Here are the calculated mean nearest-neighbour distance and minimum optical phonon frequency of 9 crystals of two elements. Method: PBEsol, run in the unnamed plane-wave code.

| crystal | mean nearest-neighbour distance (Å) | min. optical phonon at Γ (cm⁻¹) |
|---|---|---|
| ThB6 (Pm-3m) | 1.8111 | 182.2 |
| PtIr (P4/mmm) | 2.7365 | 141.6 |
| RhRu11 (Amm2) | 2.6227 | 130.6 |
| Cu7Ge (Fm-3m) | 2.5510 | 100.2 |
| TeSe (P4/mmm) | 2.9205 | 88.6 |
| NiSb2 (Pnnm) | 2.5155 | 87.0 |
| ThRh2 (P6_3/mmc) | 2.7720 | 63.4 |
| SiGe9 (R3m) | 2.4371 | 45.3 |
| Ga6S7 (P2_1/m) | 2.4031 | -70.5 |

We see no clear link between the minimum optical phonon frequency and the mean nearest-neighbour distance here. The minimum optical phonon frequency is highest for ThB6, with 182.2 cm⁻¹, and lowest for Ga6S7, with -70.5 cm⁻¹. Negative values in this table mark imaginary phonon frequencies. Where one appears, the structure is not stable in this form.